Listed below are 19 crystals that contain lutetium with their volume per atom and density, as calculated with PBEsol in VASP 6.6.1. The mean atomic mass came from the formula alone and needed no calculation.

\begin{tabular}{lrrr}
\hline
crystal & volume per atom (Å³) & mean atomic mass (u) & density (g/cm³) \\
\hline
LuMgH5 (P4/mmm) & 8.17 & 29 & 5.93 \\
Lu2MgH6 (P-3m1) & 9.25 & 42 & 7.58 \\
LuH2 (fluorite) & 10.20 & 59 & 9.60 \\
LuNiC2 (Amm2) & 11.21 & 64 & 9.54 \\
LuN (rock salt) & 13.06 & 94 & 12.01 \\
LuH (rock salt) & 13.09 & 88 & 11.16 \\
KLuO2 (R-3m) & 15.06 & 62 & 6.78 \\
LuSi2 (P6/mmm) & 17.56 & 77 & 7.29 \\
LuAg3P2 (Imm2) & 17.63 & 93 & 8.80 \\
LuAg3 (Fm-3m) & 18.86 & 125 & 10.97 \\
LuPd (CsCl type) & 19.56 & 141 & 11.94 \\
LuSe (rock salt) & 21.50 & 127 & 9.81 \\
LuIO (P4/nmm) & 22.58 & 106 & 7.79 \\
LuHg (CsCl type) & 23.16 & 188 & 13.46 \\
Lu2Tl (P6\_3/mmc) & 25.51 & 185 & 12.03 \\
LuPbBr5 (P4/mmm) & 27.19 & 112 & 6.82 \\
LuBi (rock salt) & 28.97 & 192 & 11.00 \\
NaLu (P4/mmm) & 29.94 & 99 & 5.49 \\
Ca3Lu (Cu3Au type) & 36.97 & 74 & 3.31 \\
\hline
\end{tabular}

The largest volume per atom was calculated for Ca3Lu, at 36.97 Å³, and the smallest volume per atom for LuMgH5, at 8.17 Å³. Crystals with a higher mean atomic mass tended to have a larger volume per atom as well. Compared with Ca3Lu, LuAg3 had a higher mean atomic mass, 125 u against 74 u, but a smaller volume per atom, 18.86 Å³ against 36.97 Å³, contrary to the tendency. Averaged over the 4 crystals that contain hydrogen, the volume per atom was 10.18 Å³, and over the rest 21.92 Å³.